## Results for crystals of three elements: net spin moment per atom and formation energy

The table lists the net spin moment per atom and formation energy of 11 crystals of three elements, calculated with PBE in GPAW. The mean atomic mass is not a calculated result but follows directly from the chemical formula.

```json
[
  {"crystal": "CrAgSe2 (R-3m)", "net moment per atom (μB)": 0.75, "mean atomic mass (u)": 79, "formation energy (eV/atom)": -0.304},
  {"crystal": "Mn2Cd2N (Cmmm)", "net moment per atom (μB)": 0.00, "mean atomic mass (u)": 70, "formation energy (eV/atom)": 0.152},
  {"crystal": "Cd3CoS4 (Amm2)", "net moment per atom (μB)": 0.38, "mean atomic mass (u)": 66, "formation energy (eV/atom)": -0.484},
  {"crystal": "MgMnSe2 (P-4m2)", "net moment per atom (μB)": 0.00, "mean atomic mass (u)": 59, "formation energy (eV/atom)": -0.838},
  {"crystal": "MnFe3Co2 (P4/mmm)", "net moment per atom (μB)": 2.05, "mean atomic mass (u)": 57, "formation energy (eV/atom)": 0.007},
  {"crystal": "ZnCo3C (Pm-3m)", "net moment per atom (μB)": 0.22, "mean atomic mass (u)": 51, "formation energy (eV/atom)": -0.023},
  {"crystal": "Ba3Cr2O8 (R-3m)", "net moment per atom (μB)": 0.15, "mean atomic mass (u)": 50, "formation energy (eV/atom)": -2.485},
  {"crystal": "Ti7Al4Cu3 (P4mm)", "net moment per atom (μB)": 0.02, "mean atomic mass (u)": 45, "formation energy (eV/atom)": -0.268},
  {"crystal": "CrSbO3 (R32)", "net moment per atom (μB)": 0.60, "mean atomic mass (u)": 44, "formation energy (eV/atom)": -1.350},
  {"crystal": "Cr2NiO4 (Imma)", "net moment per atom (μB)": 0.28, "mean atomic mass (u)": 32, "formation energy (eV/atom)": -1.572},
  {"crystal": "TiVO4 (P-42_1m)", "net moment per atom (μB)": 0.17, "mean atomic mass (u)": 27, "formation energy (eV/atom)": -2.622}
]
```

From these values, no systematic dependence of the net spin moment per atom on the formation energy can be identified. Averaged over the 3 crystals that contain cobalt, the net spin moment per atom is 0.88 μB. For the other crystals the average is 0.25 μB.